Substitution energy and density of states near the Fermi level of point defects in crystals that contain titanium, computed values

The table below lists the substitution energy and density of states near the Fermi level of 18 point defects in crystals that contain titanium, all calculated with r2SCAN in VASP.

```
crystal    crystal structure                      defect  substitution energy (eV)  DOS within 0.4 eV of the Fermi level (states/eV per atom)
HfTiCN                 I-4m2  Bi-doped, cell of 32 atoms                      7.85                                                       0.26
HfTi3Si8                C222  As-doped, cell of 36 atoms                     -0.13                                                       0.32
HfTi2N3                P-3m1  Na-doped, cell of 24 atoms                      1.77                                                       0.32
TiS                  WC type   P-doped, cell of 54 atoms                      0.95                                                       0.33
TiAl2               I4_1/amd  Zr-doped, cell of 24 atoms                     -0.08                                                       0.41
Ti3In3Ir2              P-62m  Mo-doped, cell of 24 atoms                      1.85                                                       0.46
HfTi3N2                 Amm2   C-doped, cell of 24 atoms                      1.90                                                       0.47
Ti2NbSi2              P4/mbm  Zr-doped, cell of 30 atoms                     -0.01                                                       0.48
TiB                     Pnma  Sc-doped, cell of 32 atoms                      1.15                                                       0.50
TiAg                  P4/nmm  Hf-doped, cell of 32 atoms                      0.07                                                       0.51
Ti2N                I4_1/amd  Se-doped, cell of 30 atoms                      4.98                                                       0.51
Ti2SbP              P6_3/mmc  Sn-doped, cell of 32 atoms                      0.83                                                       0.51
Ti3PtSi4                  Pm  Ta-doped, cell of 32 atoms                      0.72                                                       0.55
Ti5Ni4P4                I4/m  Pt-doped, cell of 26 atoms                      0.27                                                       0.64
TiMoSi                  Ima2  Al-doped, cell of 24 atoms                      1.22                                                       0.71
Ti3Mn8Al                P3m1  Zr-doped, cell of 36 atoms                      0.41                                                       1.06
Ti5Nb                 P6/mmm  Hf-doped, cell of 36 atoms                      0.06                                                       1.13
Ti3In               P6_3/mmc  Cd-doped, cell of 24 atoms                      0.96                                                       1.17
```

Across these entries, the substitution energy does not follow the density of states near the Fermi level in any recognizable way. Of all the crystals in the table, Bi-doped HfTiCN shows the highest substitution energy (7.85 eV) and As-doped HfTi3Si8 the lowest (-0.13 eV).

Each defect is taken as neutral, and its energy is referred to the pure elements as the source and sink of atoms.